## Effective electron mass and band gap of crystals that contain oxygen

This record gives calculated effective electron mass and band gap for 8 crystals that contain oxygen. The calculations were run in SIESTA with PBEsol+U. Before these calculations, all structures were relaxed with LDA. The mean atomic mass column was taken from the formula, not from the calculations.

\begin{tabular}{lrrr}
\hline
crystal & electron mass (mₑ) & mean atomic mass (u) & band gap (eV) \\
\hline
Li2TaSbO6 (R3) & 0.71 & 41 & 3.11 \\
BaTiO3 (cubic perovskite) & 0.62 & 47 & 2.20 \\
SrTiSeO2 (Pmm2) & 0.54 & 49 & 1.62 \\
CaTiSeO2 (Pmm2) & 0.53 & 40 & 1.65 \\
TaSbO5 (Pm) & 0.47 & 55 & 1.20 \\
MgP2O6 (C2/m) & 0.46 & 20 & 5.13 \\
NbInPb2O6 (P4/mmm) & 0.42 & 72 & 0.92 \\
InPb2SbO6 (P4/mmm) & 0.31 & 75 & 0.65 \\
\hline
\end{tabular}

A larger band gap mostly went together with a lower mean atomic mass. Against the tendency, Li2TaSbO6 shows a larger band gap than CaTiSeO2 (3.11 eV vs. 1.65 eV), while its mean atomic mass is higher (41 u vs. 40 u). Of all entries, MgP2O6 had the largest band gap (5.13 eV) and InPb2SbO6 the smallest (0.65 eV). Whether each of these crystals could be synthesised was outside what the calculations showed. Some had been proposed only on paper.